Tabulated band gaps of crystals that contain silver

Calculations with HSE06 in the unnamed code provided the band gaps of 9 crystals that contain silver, which are listed in the table below. Before these calculations, all structures were relaxed with PBEsol. The mean atomic mass follows from the chemical formula, so it does not depend on the calculations.

| crystal | structure | mean atomic mass (u) | band gap (eV) |
|---|---|---|---|
| KNa2AgO2 | I4mm | 37.49 | 3.18 |
| CoAgO2 | R-3m | 49.70 | 2.67 |
| AgAuO | Cmme | 106.95 | 1.67 |
| AgH2N | I-4 | 30.97 | 1.17 |
| AgBiS2 | R-3m | 95.24 | 1.02 |
| NbAg4 | I4/m | 104.88 | 0.00 |
| Ag3Au | Pmm2 | 130.15 | 0.00 |
| AgPbAs | P4_2/mmc | 130.00 | 0.00 |
| VAg4 | C2/m | 96.48 | 0.00 |

In general, a larger band gap goes with a lower mean atomic mass, although the trend is not strict. One counterexample is CoAgO2, whose band gap of 2.67 eV is larger than that of AgH2N (1.17 eV). Its mean atomic mass of 49.70 u is nevertheless higher than the 30.97 u found for AgH2N. The 3 crystals that contain oxygen have a mean band gap of 2.51 eV, while the others average 0.36 eV.